**Net spin moment per atom, density of states near the Fermi level, lattice parameter a and degree of spin polarisation near the Fermi level of crystals of the Cu3Au type**

The table lists the net spin moment per atom, density of states near the Fermi level, lattice parameter a and degree of spin polarisation near the Fermi level of 8 crystals of the Cu3Au type. All values were calculated with WC in SIESTA.

| crystal | net moment per atom (μB) | DOS within 0.2 eV of the Fermi level (states/eV per atom) | a (Å) | degree of spin polarisation (%) |
|---|---|---|---|---|
| Mn3Ge | 1.3 | 1.161 | 3.611 | 54.7 |
| FeAu3 | 0.8 | 1.409 | 4.016 | 79.7 |
| GaFe3 | 1.8 | 0.438 | 3.618 | 36.9 |
| FePt3 | 1.1 | 1.061 | 3.867 | 35.9 |
| Ni3Au | 0.4 | 1.701 | 3.646 | 78.2 |
| FeNi3 | 1.2 | 0.704 | 3.491 | 58.7 |
| Fe3Au | 2.0 | 0.995 | 3.731 | 73.2 |
| FeCo3 | 1.8 | 1.028 | 3.503 | 65.0 |

- The density of states near the Fermi level is highest for Ni3Au, at 1.701 states/eV per atom, and lowest for GaFe3, at 0.438 states/eV per atom.
- Net spin moment per atom and density of states near the Fermi level mostly run in opposite directions. A larger net spin moment per atom usually comes with a lower density of states near the Fermi level.
- Compare FeCo3 with FeNi3. The net spin moment per atom of FeCo3 is larger, at 1.8 μB against 1.2 μB. But its density of states near the Fermi level is higher, at 1.028 states/eV per atom against 0.704 states/eV per atom.
- The mean density of states near the Fermi level is 1.368 states/eV per atom among the 3 crystals that contain gold and 0.878 states/eV per atom among the remaining ones.